Table of band gaps for crystals that contain silicon

Below are 14 crystals that contain silicon with their band gaps. The values come from PBE+D3 calculations run in GPAW. The structures were relaxed with a different method, PBE, before these calculations. Unlike the other columns, the mean atomic mass needs no calculation. The formula fixes it.

| crystal | band gap (eV) | mean atomic mass (u) |
|---|---|---|
| Si2GeO6 (C222) | 4.485 | 25 |
| MgSiO3 (C2/m) | 4.441 | 20 |
| Si3N4 (I-43d) | 4.037 | 20 |
| Si3GeO8 (P2/m) | 3.526 | 24 |
| Si2GeN4 (Pm) | 3.460 | 26 |
| SnSiO4 (C2) | 2.937 | 35 |
| Si3SnO8 (P2/m) | 2.749 | 28 |
| SiGeO4 (P2_1/c) | 2.438 | 27 |
| Si2GeSn3S12 (P1) | 1.554 | 48 |
| Si2GeSn3Se12 (P1) | 0.980 | 80 |
| SiGeSn2C2N8 (Pm) | 0.948 | 34 |
| Si6GeC5 (Cm) | 0.000 | 25 |
| SrSi (Cmcm) | 0.000 | 58 |
| Si3GeC2 (Cmc2_1) | 0.000 | 30 |

Crystals with a higher mean atomic mass tend to have a smaller band gap. Not every crystal fits. SnSiO4 has the higher mean atomic mass (35 u, against 25 u for Si6GeC5) but the larger band gap (2.937 eV, against 0.000 eV). Splitting the table helps here. The 3 crystals that contain carbon have a mean band gap of 0.316 eV, the others one of 2.782 eV. As a rule, PBE+D3 underestimates band gaps compared with measurement.